The table below lists the Debye temperature, elastic constant C44 and lattice parameter a of 10 crystals with the Heusler structure, which I calculated with PET-OMAD-S in UPET.

| crystal | elastic Debye temperature (K) | C44 (GPa) | a (Å) |
|---|---|---|---|
| YInPd2 | 231.5 | 39 | 6.69 |
| YCu2Pb | 215.0 | 35 | 6.66 |
| LiIn2Pt | 211.6 | 57 | 6.51 |
| TaWMo2 | 337.5 | 80 | 6.33 |
| TiNbMo2 | 269.9 | 24 | 6.32 |
| LiAl2Pd | 417.0 | 90 | 6.05 |
| NbAlCu2 | 276.4 | 63 | 6.04 |
| Ga2CoRu | 418.4 | 98 | 5.84 |
| Al2NiCu | 404.4 | 98 | 5.81 |
| LiCo2Ge | 537.8 | 124 | 5.52 |

- If I compare two crystals from the table, the one with the higher Debye temperature more often than not has the higher elastic constant C44.
- I would point to TiNbMo2 and LiIn2Pt as a case that goes against this. Although TiNbMo2 has the higher Debye temperature (269.9 K, compared with 211.6 K), its elastic constant C44 (24 GPa) is lower than that of LiIn2Pt (57 GPa).
- At one end of the range in Debye temperature stands LiCo2Ge with 537.8 K, at the other LiIn2Pt with 211.6 K.